Crystals of space group R-3m that contain selenium: band gap and volume per atom

Let's start with the table. It has 6 crystals of space group R-3m that contain selenium, and the band gap and volume per atom for each come from calculations with r2SCAN in VASP.

```
crystal  band gap (eV)  volume per atom (Å³)
LiAsSe2          1.115                20.461
HgPbSe2          0.000                26.457
In4Se3           0.000                26.296
Bi2Se3           0.000                27.622
LiBiSe2          1.389                24.197
LiSbSe2          0.881                23.069
```

In the series LiAsSe2 1.115 eV, LiSbSe2 0.881 eV, LiBiSe2 1.389 eV, one element is swapped for the next one down its group, but the band gap doesn't follow a steady direction. If you sort by volume per atom, the band gap mostly goes down, so a larger volume per atom tends to come with a smaller band gap. Not every crystal fits, though. LiBiSe2 has a volume per atom of 24.197 Å³ against 20.461 Å³ for LiAsSe2, but its band gap, at 1.389 eV, is larger than the 1.115 eV of LiAsSe2. Averaged over the 3 crystals that contain lithium, the band gap is 1.128 eV, while the others come to 0.000 eV.